## Computed band gap and formation energy for a set of crystals that contain oxygen

We begin with a table of 11 crystals that contain oxygen and their band gap and formation energy. The values come from calculations with PBEsol, carried out in Quantum ESPRESSO. The mean atomic mass in the table is not a result of the calculations. It follows directly from the formula.

| crystal | band gap (eV) | formation energy (eV/atom) | mean atomic mass (u) |
|---|---|---|---|
| Na4VInO6 (Cm) | 2.7 | -1.9091 | 29.5 |
| LaScNb2O8 (I-4) | 3.5 | -3.1271 | 41.5 |
| La4ScIn3O12 (P-1) | 3.4 | -2.8310 | 56.9 |
| Ca3ZrTi2O9 (P4/mmm) | 1.6 | -3.1699 | 30.1 |
| Li2CuO2 (Immm) | 0.0 | -1.3967 | 21.9 |
| La2TiZnO6 (Fm-3m) | 2.3 | -2.9752 | 48.7 |
| KCu3O2 (R-3m) | 1.3 | -0.5928 | 43.6 |
| FeCuSn2O6 (R3) | 0.0 | -1.2954 | 45.3 |
| Nb4As3PO16 (P1) | 2.4 | -2.1015 | 36.8 |
| Mg3ZnO4 (C2/c) | 3.3 | -2.4344 | 25.3 |
| In4SiO8 (C2/m) | 1.2 | -1.7659 | 47.3 |

The formation energy of KCu3O2, -0.5928 eV/atom, is the highest in the table, while that of Ca3ZrTi2O9, -3.1699 eV/atom, is the lowest. If we compare the band gap with the formation energy, we see a general tendency for a larger band gap to come with a lower formation energy. An exception is Mg3ZnO4. Its band gap (3.3 eV) is larger than that of Ca3ZrTi2O9 (1.6 eV), while its formation energy (-2.4344 eV/atom) is higher than that of Ca3ZrTi2O9 (-3.1699 eV/atom). On average, the formation energy is -1.0950 eV/atom for the 3 crystals that contain copper and -2.5393 eV/atom for the rest.